### A comparison of maximum shift of a host atom and outward shift of the neighbours in point defects in crystals that contain vanadium

Listed below are the maximum shift of a host atom and outward shift of the neighbours of 14 point defects in crystals that contain vanadium, as obtained from calculations at the PBE+D3(BJ) level with GPAW.

| crystal | crystal structure | defect | max. shift of a host atom (Å) | mean outward shift of neighbours (Å) |
|---|---|---|---|---|
| NbVSe4 | P-6m2 | Se vacancy (next to 3 V), cell of 23 atoms | 0.7 | 0.269 |
| VSe2 | CdI2 type | Se vacancy, cell of 23 atoms | 0.4 | 0.334 |
| VMoTe3S | P3m1 | Mo vacancy, cell of 23 atoms | 0.1 | -0.095 |
| VWMo2S8 | Pmm2 | S-on-Mo antisite (site 2 of 2), cell of 24 atoms | 0.1 | 0.049 |
| TaVSe4 | P-6m2 | Ta vacancy, cell of 23 atoms | 0.1 | -0.016 |
| TiVS4 | P-3m1 | V vacancy, −2.4% biaxial strain in the (0001) plane, cell of 23 atoms | 0.1 | -0.054 |
| V2TeS3 | P3m1 | S-on-Te antisite, cell of 24 atoms | 0.1 | -0.051 |
| TaVW2Se8 | Pmm2 | W vacancy (site 1 of 2), cell of 23 atoms | 0.1 | -0.030 |
| VMoSe3S | P3m1 | Se vacancy (site 3 of 3), cell of 23 atoms | 0.1 | -0.044 |
| VMoS4 | P-6m2 | S-on-Mo antisite, cell of 24 atoms | 0.1 | 0.030 |
| V2WMoS8 | Pmm2 | W-on-V antisite (site 1 of 2), cell of 24 atoms | 0.0 | 0.044 |
| VWS4 | P-6m2 | S vacancy (next to 3 W), cell of 23 atoms | 0.0 | -0.036 |
| VMoSe2S2 | P-6m2 | Mo-on-V antisite, cell of 24 atoms | 0.0 | 0.041 |
| VMoSeS3 | P3m1 | S vacancy (site 3 of 3), cell of 23 atoms | 0.0 | -0.022 |

Within this set, the outward shift of the neighbours offers no reliable guide to the maximum shift of a host atom. The mean outward shift of the neighbours is -0.014 Å for the 10 entries that contain sulfur and 0.139 Å for all other entries. The Se vacancy in VSe2 shows the largest outward shift of the neighbours in the set, 0.334 Å, while the smallest outward shift of the neighbours, -0.095 Å, is found for the Mo vacancy in VMoTe3S.